Here are 12 crystals of space group P4mm together with their mean nearest-neighbour distance and density. These values are calculated, not measured: the method is r2SCAN, and the program is the unnamed code.

| crystal | mean nearest-neighbour distance (Å) | density (g/cm³) |
|---|---|---|
| Sr2ZrTiO6 | 2.1133 | 5.2 |
| TiAlCu2 | 2.5357 | 6.2 |
| Ti2V2SiGe | 2.5535 | 5.6 |
| TaVSi2P2 | 2.4856 | 6.8 |
| Hf2V2SiGe | 2.6029 | 9.6 |
| Zr2V2SiGe | 2.6196 | 6.4 |
| ScZr3Al12 | 2.8355 | 3.9 |
| NiCu2Ag | 2.4993 | 9.7 |
| Fe5Ni2Pd2Pt | 2.5837 | 10.4 |
| TaWSi2Ge2 | 2.6605 | 10.6 |
| CdSnO2 | 2.1870 | 6.3 |
| Ac2BrClO2 | 2.7671 | 7.4 |

The largest mean nearest-neighbour distance in the table belongs to ScZr3Al12 (2.8355 Å). The smallest belongs to Sr2ZrTiO6 (2.1133 Å). Comparing density with mean nearest-neighbour distance, we find no clear relation between the two in this table.